## Computed change in volume per atom and distance to the site's neighbours in point defects in crystals that contain titanium

The table below lists the change in volume per atom and distance to the site's neighbours of 15 point defects in crystals that contain titanium, which I calculated with MACE-MPA-0 in MACE 0.3.16.

```json
[
  {"crystal": "Zr2HfTiO8", "crystal structure": "I-4", "defect": "V-doped, cell of 48 atoms", "change in volume (%)": -0.178, "mean distance to neighbours (Å)": 1.79},
  {"crystal": "LiTi2O4", "crystal structure": "Imm2", "defect": "N-doped, cell of 35 atoms", "change in volume (%)": 0.487, "mean distance to neighbours (Å)": 2.00},
  {"crystal": "Ba2ZrTiO6", "crystal structure": "Fm-3m", "defect": "Fe-doped, cell of 40 atoms", "change in volume (%)": 0.263, "mean distance to neighbours (Å)": 2.05},
  {"crystal": "ZrTi5CrN7", "crystal structure": "I4mm", "defect": "20% Fe", "change in volume (%)": -0.341, "mean distance to neighbours (Å)": 2.11},
  {"crystal": "Ti2InN", "crystal structure": "P6_3/mmc", "defect": "C-doped, cell of 32 atoms", "change in volume (%)": 0.355, "mean distance to neighbours (Å)": 2.12},
  {"crystal": "Hf3TiN4", "crystal structure": "C2/m", "defect": "B-doped, cell of 48 atoms", "change in volume (%)": 0.467, "mean distance to neighbours (Å)": 2.25},
  {"crystal": "HfTiC2", "crystal structure": "R-3m", "defect": "N-doped, cell of 28 atoms", "change in volume (%)": -0.542, "mean distance to neighbours (Å)": 2.26},
  {"crystal": "Ti3SiC2", "crystal structure": "P6_3/mmc", "defect": "P-doped, cell of 48 atoms", "change in volume (%)": 1.703, "mean distance to neighbours (Å)": 2.30},
  {"crystal": "HfTiC", "crystal structure": "R3m", "defect": "14.3% P, +0.5% biaxial strain in the (0001) plane", "change in volume (%)": 0.526, "mean distance to neighbours (Å)": 2.42},
  {"crystal": "Zr2TiN3", "crystal structure": "P-3m1", "defect": "16.7% F", "change in volume (%)": 16.129, "mean distance to neighbours (Å)": 2.55},
  {"crystal": "TiZnPd2", "crystal structure": "P4/mmm", "defect": "25% Mn", "change in volume (%)": -0.175, "mean distance to neighbours (Å)": 2.76},
  {"crystal": "Ti", "crystal structure": "fcc", "defect": "Mn-doped, cell of 27 atoms", "change in volume (%)": -1.009, "mean distance to neighbours (Å)": 2.87},
  {"crystal": "ZrTiSn2", "crystal structure": "Pmn2_1", "defect": "As-doped, cell of 32 atoms", "change in volume (%)": -1.117, "mean distance to neighbours (Å)": 2.95},
  {"crystal": "Ti3In3Ir2", "crystal structure": "P-62m", "defect": "Sc-doped, cell of 24 atoms", "change in volume (%)": 1.050, "mean distance to neighbours (Å)": 2.96},
  {"crystal": "NaTiBrN", "crystal structure": "R3m", "defect": "14.3% S", "change in volume (%)": -1.266, "mean distance to neighbours (Å)": 3.06}
]
```

If there is a connection between change in volume per atom and distance to the site's neighbours in these crystals, the table does not show it clearly. The change in volume per atom hardly separates V-doped Zr2HfTiO8 from TiZnPd2 with 25% Mn, at -0.178 % and -0.175 %, while the distance to the site's neighbours does, at 1.79 Å and 2.76 Å.